# Results for films with (100) faces: surface energy, mean nearest-neighbour distance and ionisation energy

For each of 13 films with (100) faces, the table lists the surface energy, mean nearest-neighbour distance and ionisation energy. These are computed values, obtained with PBEsol as implemented in VASP.

```
crystal           crystal structure    film  surface energy (J/m²)  mean nearest-neighbour distance (Å)  ionisation energy (eV)
YSc2InN4(100)                I4/mmm  11.6 Å                  1.040                                2.245                     3.8
Al2O3(100)                     C2/m  22.9 Å                  0.757                                1.791                     6.8
Al2Ga2InAs5(100)              I-4m2   6.1 Å                  0.739                                2.476                     5.0
GaIn4Sb5(100)                  Imm2   9.1 Å                  0.450                                2.748                     4.6
LiSnSb(100)                  Cmc2_1   6.4 Å                  0.421                                2.855                     4.0
AlGa4N5(100)                    I-4   3.5 Å                  2.770                                1.888                     5.3
AlGa4Sb5(100)                  Imm2   8.7 Å                  0.584                                2.642                     4.6
Ga2InSb3(100)                 I-4m2   8.9 Å                  0.493                                2.678                     4.5
GaAlN2(100)                  Pmn2_1   4.7 Å                  2.237                                1.840                     5.5
GeO2(100)                    rutile   8.9 Å                  1.067                                1.854                     8.4
MgGeO3(100)                    C2/m  12.4 Å                  0.358                                1.812                     7.9
LaAlTe3(100)                  I-4m2   8.8 Å                  0.368                                2.740                     5.6
AlGaInN3(100)                  P2_1   4.9 Å                  1.794                                1.906                     5.2
```

The ionisation energy ranges from 3.8 eV for YSc2InN4(100) to 8.4 eV for GeO2(100). There is a tendency for the ionisation energy to be lower when the mean nearest-neighbour distance is larger.

One exception is LaAlTe3(100). Its mean nearest-neighbour distance is larger than that of YSc2InN4(100) (2.740 Å against 2.245 Å), and still its ionisation energy, at 5.6 eV, is higher than that of YSc2InN4(100), at 3.8 eV. The mean ionisation energy is 7.7 eV for the 3 crystals that contain oxygen and 4.8 eV for all others.